**Crystals with the hcp structure: calculated mean nearest-neighbour distance and lattice parameter c**

This table collects calculated mean nearest-neighbour distance and lattice parameter c for 9 crystals with the hcp structure, obtained with revPBE in GPAW 26.7.0.

| crystal | mean nearest-neighbour distance (Å) | c (Å) |
|---|---|---|
| Be | 2.24 | 3.6067 |
| Ru | 2.67 | 4.2998 |
| Re | 2.76 | 4.4914 |
| Pt | 2.78 | 4.7731 |
| Nb | 2.88 | 5.2473 |
| Ag | 2.95 | 4.8880 |
| Mg | 3.20 | 5.2032 |
| Zr | 3.20 | 5.1876 |
| Sc | 3.25 | 5.2272 |

Among these crystals, the lattice parameter c is largest for Nb (5.2473 Å) and smallest for Be (3.6067 Å). In general, the mean nearest-neighbour distance is larger where the lattice parameter c is larger. The tendency does not hold for Nb and Zr. Although Nb has a larger lattice parameter c, 5.2473 Å against 5.1876 Å, its mean nearest-neighbour distance of 2.88 Å is smaller than the 3.20 Å of Zr.